### Crystals of space group I4/mmm: formation energy and volume per atom

The table lists the formation energy and volume per atom of 15 crystals of space group I4/mmm, calculated with LDA in GPAW. The mean atomic mass in the table is not a calculated result but follows directly from the formula.

| crystal | formation energy (eV/atom) | mean atomic mass (u) | volume per atom (Å³) |
|---|---|---|---|
| Li2NiH4 | -0.36 | 11 | 7.7 |
| WP2 | -0.13 | 82 | 13.2 |
| PdPb2 | -0.16 | 174 | 22.7 |
| BaRh2Ge2 | -0.77 | 98 | 20.1 |
| WGe2 | -0.04 | 110 | 14.6 |
| TiAl2 | -0.26 | 34 | 15.4 |
| SrCd2Ge2 | -0.36 | 92 | 22.3 |
| TaAl3 | -0.33 | 65 | 15.2 |
| Ca2Bi | -0.86 | 96 | 30.7 |
| WAs2 | 0.18 | 111 | 17.3 |
| NiCu3 | 0.01 | 62 | 10.6 |
| Sr2Hg | -0.45 | 125 | 35.3 |
| Ba2CaZr4PbO12 | -3.41 | 54 | 13.8 |
| SrCd2Si2 | -0.27 | 74 | 21.1 |
| SiGe2 | 0.37 | 58 | 16.9 |

The volume per atom ranges from 7.7 Å³ for Li2NiH4 to 35.3 Å³ for Sr2Hg. As a tendency, the volume per atom increases with the mean atomic mass, so crystals with a higher mean atomic mass mostly show a larger volume per atom. WGe2 goes against this tendency: its mean atomic mass is higher than that of SrCd2Si2 (110 u against 74 u), yet its volume per atom is smaller (14.6 Å³ against 21.1 Å³). Another exception is found for WP2. With 82 u, its mean atomic mass is higher than the 34 u of TiAl2, but its volume per atom (13.2 Å³) is smaller than that of TiAl2 (15.4 Å³). For the 3 crystals that contain strontium, the mean volume per atom comes to 26.2 Å³. The remaining crystals have a mean of 16.5 Å³.